Below are volume per atom, band gap, lattice parameter b and effective hole mass of 7 crystals of space group P2/m that contain sulfur. All values come from PBEsol calculations in GPAW 26.7.0.

```
crystal    volume per atom (Å³)  band gap (eV)  b (Å)  hole mass (mₑ)
KYSO                     21.476           2.12   3.70            0.52
CsLuSeS                  28.495           1.63   4.04            0.41
KSc2AgS4                 20.463           1.24   3.69            0.44
MgInS2I                  26.184           0.96   3.79            0.48
LiGaSeS                  17.629           0.81   3.63            0.43
ScAg2BiS4                19.975           0.52   3.86            0.19
FeSeS                    14.633           0.44   3.46            0.71
```

The volume per atom and the band gap largely follow each other: a larger volume per atom usually comes with a larger band gap. One exception is CsLuSeS compared with KYSO: its volume per atom is larger (28.495 Å³ against 21.476 Å³), but its band gap is smaller (1.63 eV against 2.12 eV). The largest band gap is found for KYSO and the smallest band gap for FeSeS, at 2.12 eV and 0.44 eV.

The calculations do not establish that these crystals can all be made. Some have never existed outside of paper.